Using optB88-vdW in CP2K, we obtained the densities of states near the Fermi level of 8 crystals that contain nitrogen. The table shows them. Structural relaxation was done separately, with LDA. The column for mean atomic mass is derived from the formula rather than calculated.

| crystal | mean atomic mass (u) | DOS within 0.2 eV of the Fermi level (states/eV per atom) |
|---|---|---|
| Ti2CN (R-3m) | 30.4 | 0.32 |
| Hf3CN2 (P-3m1) | 95.9 | 0.26 |
| Zr2CN (R-3m) | 52.1 | 0.25 |
| Hf2CN (R-3m) | 95.7 | 0.22 |
| Hf2W2N5 (C2/m) | 88.3 | 0.20 |
| Si2CN (R-3m) | 20.5 | 0.15 |
| Ga4AsN3 (P3m1) | 49.5 | 0.12 |
| Al2In2As3N (Pm) | 65.3 | 0.08 |

Ti2CN has the highest density of states near the Fermi level, 0.32 states/eV per atom. Al2In2As3N has the lowest density of states near the Fermi level, 0.08 states/eV per atom. The density of states near the Fermi level does not follow the mean atomic mass in any clear way here.